# Calculated c-axis lattice thermal conductivity at 300 K, Poisson's ratio and Young's modulus of crystals that contain aluminium

In UPET, with PET-OMAD-S, the c-axis lattice thermal conductivity at 300 K, Poisson's ratio and Young's modulus were calculated for 6 crystals that contain aluminium, and the table reports the results.

| crystal | structure | c-axis lattice thermal conductivity at 300 K (W/(m K)) | Poisson's ratio | Young's modulus (GPa) |
|---|---|---|---|---|
| InAlSb2 | P3m1 | 8.88 | 0.293 | 57.14 |
| AlGa3InAs5 | R3m | 9.15 | 0.273 | 83.29 |
| AlGa3InP5 | R3m | 17.38 | 0.276 | 101.57 |
| AlGa4Sb5 | I-4m2 | 17.68 | 0.266 | 67.70 |
| AlN | R3m | 172.52 | 0.252 | 289.52 |
| Al4SbAs3 | I-42m | 34.09 | 0.264 | 88.01 |

Among these crystals, InAlSb2 has the highest Poisson's ratio, at 0.293, while AlN has the lowest, at 0.252. Where the Poisson's ratio is higher, the c-axis lattice thermal conductivity at 300 K is usually lower. An exception is AlGa3InP5 against AlGa3InAs5: AlGa3InP5 has the higher Poisson's ratio of the two (0.276 against 0.273), yet its c-axis lattice thermal conductivity at 300 K of 17.38 W/(m K) is higher than that of AlGa3InAs5 (9.15 W/(m K)). The 3 crystals that contain indium have a mean Poisson's ratio of 0.281, the others one of 0.261.